For 6 crystals of space group I-42d that contain phosphorus, the formation energy, volume per atom and lattice parameter c were calculated with optB88-vdW using SIESTA, and the results are gathered in the following table.

| crystal | formation energy (eV/atom) | volume per atom (Å³) | c (Å) |
|---|---|---|---|
| GeSnP2 | 0.148 | 24.2 | 8.409 |
| GePbP2 | 0.109 | 25.1 | 8.403 |
| SiSnP2 | 0.011 | 22.7 | 8.091 |
| CdGeP2 | -0.084 | 23.6 | 11.081 |
| CuSiP2 | -0.090 | 18.6 | 10.383 |
| ZnSiP2 | -0.309 | 19.8 | 10.618 |

As a rough tendency, rather than a strict rule, the formation energy is higher for those crystals whose volume per atom is larger. An exception can be seen in GePbP2 compared with GeSnP2, since GePbP2 has a larger volume per atom (25.1 Å³ as opposed to 24.2 Å³) but a lower formation energy (0.109 eV/atom as opposed to 0.148 eV/atom).